### Calculated density of states near the Fermi level and maximum atomic spin moment of point defects in crystals that contain manganese

Here you will find 13 point defects in crystals that contain manganese with their density of states near the Fermi level and maximum atomic spin moment, each value calculated using r2SCAN as implemented in the unnamed code. The crystal structures were relaxed beforehand with PBEsol, a different method from the one used for the values here.

| crystal | crystal structure | defect | DOS within 0.4 eV of the Fermi level (states/eV per atom) | max. spin moment of an atom (μB) |
|---|---|---|---|---|
| CsMn2P2 | I4/mmm | Ba-doped, cell of 25 atoms | 0.547 | 2.141 |
| MnP | Pnma | Mn-on-P antisite, cell of 32 atoms | 0.495 | 2.243 |
| NbMnC | Pnc2 | P-doped, cell of 24 atoms | 0.494 | 2.708 |
| Mn6AlCuC2 | P4/mmm | Li-doped, cell of 40 atoms | 0.537 | 2.711 |
| Mn2CoNiP2 | P2_1/m | 25% Fe | 0.497 | 2.868 |
| MnCo7 | R-3m | Al-doped, cell of 32 atoms | 0.799 | 3.159 |
| MnInO3 | P6_3/mmc | 12.5% Sn | 0.108 | 3.440 |
| LiMnAs | P4/nmm | Cu-doped, cell of 24 atoms | 0.045 | 3.803 |
| TiMnRh2 | Heusler | Rh vacancy, cell of 31 atoms | 0.330 | 3.934 |
| Mg3MnZn2O6 | P3m1 | Mg-on-Zn antisite (site 2 of 2), cell of 36 atoms | 0.021 | 3.954 |
| Mn2NiAuSb2 | R3m | Sb-on-Au antisite, cell of 24 atoms | 0.320 | 4.089 |
| MnTe | Cmcm | I-doped, cell of 32 atoms | 0.263 | 4.162 |
| MnCuSb | I-4m2 | Cu-on-Sb antisite, cell of 24 atoms | 0.269 | 4.184 |

The density of states near the Fermi level spans a range from 0.021 states/eV per atom for the Mg-on-Zn antisite in Mg3MnZn2O6 up to 0.799 states/eV per atom for Al-doped MnCo7, which mark the lowest and highest values in the set. Crystals with a higher density of states near the Fermi level tend to have a smaller maximum atomic spin moment, though the trend has exceptions. Compare Al-doped MnCo7 with the Mn-on-P antisite in MnP. The density of states near the Fermi level is 0.799 states/eV per atom for Al-doped MnCo7 and 0.495 states/eV per atom for the Mn-on-P antisite in MnP, so Al-doped MnCo7 has the higher density of states near the Fermi level. Even so, its maximum atomic spin moment is larger: 3.159 μB against 2.243 μB.